# Films with (100) faces: work function and density of states near the Fermi level

Calculated values of the work function and density of states near the Fermi level follow for 8 films with (100) faces. The method is optPBE-vdW, and the program is VASP 6.6.1. Before these calculations, the structures were relaxed with r2SCAN.

```
crystal        crystal structure    film  work function (eV)  DOS within 0.2 eV of the Fermi level (states/eV per atom)
BaPt4Si4(100)               I4/m  16.9 Å                4.39                                                      0.345
BaAg2Ge2(100)             I4/mmm   9.1 Å                3.83                                                      0.439
LaTiO3(100)                 Pnma   8.4 Å                3.02                                                      0.527
GaNi7P2(100)              I4/mmm   5.4 Å                4.81                                                      0.605
Sc5GeTe4(100)               I4/m   9.1 Å                3.52                                                      0.695
Ba2Cu3O5(100)               Cmmm   7.9 Å                4.22                                                      0.783
WMo8(100)                 I4/mmm   9.4 Å                4.11                                                      0.966
Nb5W2(100)                I4/mmm   6.4 Å                3.99                                                      1.212
```

Sorting by the work function does not give any clear pattern in the density of states near the Fermi level. In the table, Nb5W2(100) has the highest density of states near the Fermi level, at 1.212 states/eV per atom, and BaPt4Si4(100) has the lowest density of states near the Fermi level, at 0.345 states/eV per atom. Averaged over the 3 crystals that contain barium, the density of states near the Fermi level is 0.522 states/eV per atom. Averaged over the others, it is 0.801 states/eV per atom.